**Crystals that contain boron: entropy at 298 K, linear thermal expansion coefficient at 300 K and volume per atom**

We consider 9 crystals that contain boron. Their entropy at 298 K, linear thermal expansion coefficient at 300 K and volume per atom, given in the table, are results of PET-OMAD-S calculations carried out in UPET.

| crystal | entropy at 298 K (J/(K·mol of atoms)) | linear thermal expansion at 300 K (×10⁻⁶/K) | volume per atom (Å³) |
|---|---|---|---|
| GaB3As4 (P-43m) | 21 | 4.89 | 15.70 |
| YNi2B2C (I4/mmm) | 19 | 6.37 | 10.56 |
| Sc3InB (Pm-3m) | 32 | 6.37 | 19.92 |
| AlB2N3 (Cmc2_1) | 7 | 2.27 | 7.17 |
| HfAlB4 (Pmmm) | 14 | 7.41 | 9.17 |
| CaGeBH (P3m1) | 17 | 6.89 | 12.87 |
| BN (zinc blende) | 4 | 1.81 | 5.85 |
| AlGaBP3 (P3m1) | 20 | 3.82 | 17.24 |
| ScHfB4 (Pmmm) | 13 | 4.64 | 9.77 |

A larger volume per atom is generally accompanied by a higher entropy at 298 K in this table. The tendency does not hold in every case. Compare CaGeBH and YNi2B2C: the former has the larger volume per atom (12.87 Å³ against 10.56 Å³), but its entropy at 298 K is lower (17 J/(K·mol of atoms) against 19 J/(K·mol of atoms)). Of the crystals in the table, Sc3InB has the largest volume per atom, at 19.92 Å³, and BN the smallest, at 5.85 Å³.